### Crystals that contain nitrogen, calculated mean nearest-neighbour distance, band gap and formation energy

Logged here are 10 crystals that contain nitrogen with their mean nearest-neighbour distance, band gap and formation energy, computed at the PBEsol level using the unnamed plane-wave code. The mean atomic mass given in the table is simply taken from the formula of each crystal.

```
crystal     structure  mean nearest-neighbour distance (Å)  band gap (eV)  mean atomic mass (u)  formation energy (eV/atom)
HfGe5N4O6          Cm                                 1.92           1.45                    43                      -1.144
Al2InAsN2        P3m1                                 2.06           0.00                    45                      -0.348
Mg3N2            R-3c                                 2.09           1.22                    20                      -0.770
Ta4CrRu3N4       I4mm                                 2.09           0.00                    95                      -0.712
Ta5W5N12         P321                                 2.10           0.00                    91                      -0.822
ScIn5N6          P3m1                                 2.14           0.29                    59                      -0.285
HfTaNb2N4        P4mm                                 2.19           0.00                    75                      -1.322
Y3Ga2InN6          Cm                                 2.20           1.26                    50                      -0.862
Sc3GaInN5         R3m                                 2.21           1.06                    39                      -1.198
In5P3N2           R3m                                 2.32           0.00                    70                       0.044
```

Mean band gap: 0.00 eV for the 3 crystals that contain tantalum, 0.75 eV for all the others. There is a general tendency in the table for a larger band gap to go with a lower mean atomic mass, although it does not hold for every pair. HfGe5N4O6 goes against this: its band gap is larger than that of Mg3N2 (1.45 eV against 1.22 eV), yet its mean atomic mass is higher (43 u against 20 u).

Band gaps calculated with PBEsol are usually smaller than measured ones.